For 9 crystals that contain mercury, formation energy and density were calculated with PBEsol in VASP 6.6.1. The table sums up what came out.

| crystal | formation energy (eV/atom) | density (g/cm³) |
|---|---|---|
| Hg6TeSe3S2 (Pm) | -0.1688 | 7.88 |
| Hg2TeS (Fmmm) | 0.1192 | 9.24 |
| Mg2In2HgPb (Pm) | -0.0940 | 7.91 |
| HgPd3 (I4/mmm) | -0.1531 | 13.72 |
| Hg5Te4Se (Imm2) | -0.1519 | 7.91 |
| La3CdHg2 (P-3m1) | -0.4733 | 9.06 |
| HgPt3 (Cu3Au type) | 0.0434 | 20.28 |
| Zn2HgTe3 (I-4m2) | -0.3031 | 6.58 |
| MgBe3HgS5 (R3m) | -0.8504 | 3.86 |

Sorting by density mostly sorts by formation energy as well: crystals with a higher density generally show a higher formation energy. HgPd3 and Mg2In2HgPb are a case where it does not hold. HgPd3 has 13.72 g/cm³ for density and Mg2In2HgPb has 7.91 g/cm³, yet the formation energy of HgPd3 is lower, at -0.1531 eV/atom against -0.0940 eV/atom. The formation energy is highest for Hg2TeS, at 0.1192 eV/atom, and lowest for MgBe3HgS5, at -0.8504 eV/atom. Although Hg2TeS and La3CdHg2 nearly match in density, at 9.24 g/cm³ and 9.06 g/cm³, they are well apart in formation energy, at 0.1192 eV/atom and -0.4733 eV/atom.